## Point defects in crystals that contain aluminium: distance to the site's neighbours and change in volume per atom

The table lists distance to the site's neighbours and change in volume per atom for 16 point defects in crystals that contain aluminium, calculated at the PBE level with VASP 6.6.1.

```
crystal       crystal structure                      defect  mean distance to neighbours (Å)  change in volume (%)
Al2In2SbAs2P                 Pm                      25% Mg                             2.71                -1.584
TiAl                       Pmmm                    16.7% Zn                             2.87                -1.090
Al3InN4                    P3m1                    8.33% Si                             1.82                 0.105
Al3Ni                      Pnma                    8.33% Ga                             2.74                 0.302
Al3PN2                     P3m1                       25% C                             1.95                 0.827
Al2Ga3InN6                 P3m1   O-doped, cell of 36 atoms                             2.02                 0.904
GaAlN2                   Pmc2_1  Zn-doped, cell of 32 atoms                             2.03                 1.065
GaAlP2                     P3m1  Cd-doped, cell of 36 atoms                             2.53                 1.126
AlIn2SbP2                 I-4m2  Pb-doped, cell of 30 atoms                             2.83                 1.691
AlP                    wurtzite  Te-doped, cell of 36 atoms                             2.68                 1.826
Ga3AlN4                      Pm                     12.5% C                             1.98                 1.849
AlGaIn2O6                 P-6m2  Pb-doped, cell of 30 atoms                             2.36                 2.145
Al                          fcc                     3.7% In                             2.93                 2.393
Al2O3                      R-3c   W-doped, cell of 40 atoms                             2.09                 2.845
Al2PN                       R3m  Pb-doped, cell of 28 atoms                             2.32                 2.901
K2LiAlH6                   R-3m  Pt-doped, cell of 40 atoms                             1.78                 3.728
```

Distance to the site's neighbours and change in volume per atom show no clear relation in this table. Similar distance to the site's neighbours (2.87 Å for TiAl with 16.7% Zn, 2.83 Å for Pb-doped AlIn2SbP2) does not imply similar change in volume per atom here: -1.090 % against 1.691 %.